**Crystals of two elements: mean nearest-neighbour distance and band gap**

Below are mean nearest-neighbour distance and band gap for 8 crystals of two elements. The values come from r2SCAN+D3(BJ) calculations run in VASP.

| crystal | structure | mean nearest-neighbour distance (Å) | band gap (eV) |
|---|---|---|---|
| CdS | NiAs type | 2.729 | 1.306 |
| Bi2Se3 | R-3m | 2.896 | 0.623 |
| SnPb | P4/mmm | 3.081 | 0.000 |
| MgSe2 | CdI2 type | 2.661 | 0.000 |
| Na2Te | antifluorite | 3.119 | 2.773 |
| MoS2 | R3m | 2.400 | 1.008 |
| NbTe2 | P6_3/mmc | 2.796 | 0.000 |
| InAg3 | Cu3Au type | 2.939 | 0.000 |

Sorting by mean nearest-neighbour distance does not bring out any clear order in band gap.